## Change in volume per atom and maximum atomic spin moment across niobium-doped crystals

Here are 13 niobium-doped crystals, each with its change in volume per atom and maximum atomic spin moment. The numbers come from calculations with r2SCAN, run in VASP 6.6.1.

| crystal | crystal structure | defect | change in volume (%) | max. spin moment of an atom (μB) |
|---|---|---|---|---|
| HfO2 | P4_2/nmc | Nb-doped, cell of 24 atoms | −0.4 | 0.8 |
| HfWO5 | Cc | Nb-doped, cell of 28 atoms | 0.2 | 0.6 |
| K2WO4 | C2/m | Nb-doped, cell of 28 atoms | 0.9 | 0.6 |
| HfTiO4 | I4_1md | Nb-doped, cell of 36 atoms | 1.2 | 0.3 |
| TiGeO4 | I4_1/a | Nb-doped, cell of 24 atoms | 1.5 | 0.4 |
| Si | diamond | Nb-doped, cell of 32 atoms | 1.6 | 0.6 |
| HfTi3O8 | P2 | Nb-doped, cell of 24 atoms | 1.9 | 0.3 |
| OsSb2 | Pnnm | Nb-doped, cell of 24 atoms | 2.0 | 0.6 |
| CrCo2Si | Heusler | Nb-doped, cell of 32 atoms | 2.1 | 2.3 |
| TiSiO4 | F-43m | Nb-doped, cell of 24 atoms | 2.4 | 0.6 |
| Si3Ge3N8 | C2 | Nb-doped, cell of 28 atoms | 2.6 | 0.7 |
| ZrGe3O8 | Immm | Nb-doped, cell of 24 atoms | 3.1 | 0.7 |
| CrSi2 | P6_222 | Nb-doped, cell of 27 atoms | 3.2 | 0.3 |

Knowing the maximum atomic spin moment of a crystal here says little about its change in volume per atom. Crystals that contain hafnium number 4 here. They have a mean change in volume per atom of 0.7 %, while the others have one of 2.2 %. The change in volume per atom is largest for Nb-doped CrSi2 (3.2 %) and smallest for Nb-doped HfO2 (−0.4 %).